The table holds 9 crystals of space group P4/mmm. It lists their Fermi velocity and basal-plane Drude plasma energy. The unnamed code was used to compute these with r2SCAN.

```
crystal  mean Fermi velocity (×10⁵ m/s)  basal-plane Drude plasma energy (eV)
AlGaCo2                            2.42                                 4.072
NbPtRu2                            4.85                                 6.348
Al2Ir                              9.72                                 7.410
In2CuIr                            4.60                                 4.905
InCuPd2                            6.70                                 4.421
Cu2AgIr                            5.35                                 6.410
TiAgIr2                            3.13                                 4.636
TiTaCN                             8.21                                 7.758
NbPtRh2                            3.83                                 4.937
```

The Fermi velocity mostly grows with the basal-plane Drude plasma energy. A few crystals may break this pattern. An exception: NbPtRh2 has a basal-plane Drude plasma energy of 4.937 eV, above the 4.421 eV of InCuPd2. Its Fermi velocity, 3.83 ×10⁵ m/s, is lower than the 6.70 ×10⁵ m/s of InCuPd2. The highest basal-plane Drude plasma energy belongs to TiTaCN, with 7.758 eV. The lowest belongs to AlGaCo2, with 4.072 eV.